We calculate volume per atom and density for 17 crystals that contain neodymium with PBE, running VASP, and list the results below. We take the mean atomic mass from the formula, not from the calculations.

```
crystal                     volume per atom (Å³)  density (g/cm³)  mean atomic mass (u)
NdBi2S3 (R-3m)                              33.1              5.5                109.73
Nd2CdC2 (Cmmm)                              18.6              7.6                 84.98
NdAl2S (P4mm)                               21.2              4.5                 57.57
NdAgO4 (P-6m2)                              13.3              6.6                 52.68
NdCdC (P4/mmm)                              20.6              7.2                 89.55
LiNd (Fd-3m)                                18.6              6.8                 75.59
NdHf (Fd-3m)                                27.4              9.8                161.37
NdBi2S3 (P4/mmm)                            23.4              7.8                109.73
NdO (WC type)                               16.4              8.1                 80.12
Nd2RhSb2 (P-3m1)                            28.3              7.4                126.98
NdBi2S3 (Cmmm)                              26.6              6.8                109.73
KNd2Sb3 (P-4m2)                             31.6              6.1                115.48
Nd2Y2Cl (P-3m1)                             31.2              5.3                100.35
CaNdAu3 (cubic perovskite)                  28.6              9.0                155.05
NdAgO4 (F-43m)                              11.9              7.4                 52.68
NdTl2P3 (P6mm)                              27.0              6.6                107.65
Nd3Si2I (Cmmm)                              47.6              3.6                102.63
```

We see a general tendency for a larger volume per atom to go with a higher mean atomic mass. Not every pair follows the pattern. For Nd3Si2I and NdHf, the volumes per atom are 47.6 Å³ and 27.4 Å³, so Nd3Si2I has the larger volume per atom, yet the mean atomic masses are 102.63 u and 161.37 u, and the mean atomic mass of Nd3Si2I is the lower one. The volume per atom spans from 11.9 Å³ for NdAgO4 (F-43m) to 47.6 Å³ for Nd3Si2I. NdHf and NdTl2P3 have nearly the same volume per atom (27.4 Å³ and 27.0 Å³), but their mean atomic mass differs clearly: 161.37 u against 107.65 u. Mean volume per atom: 13.9 Å³ for the 3 crystals that contain oxygen, 27.4 Å³ for all others.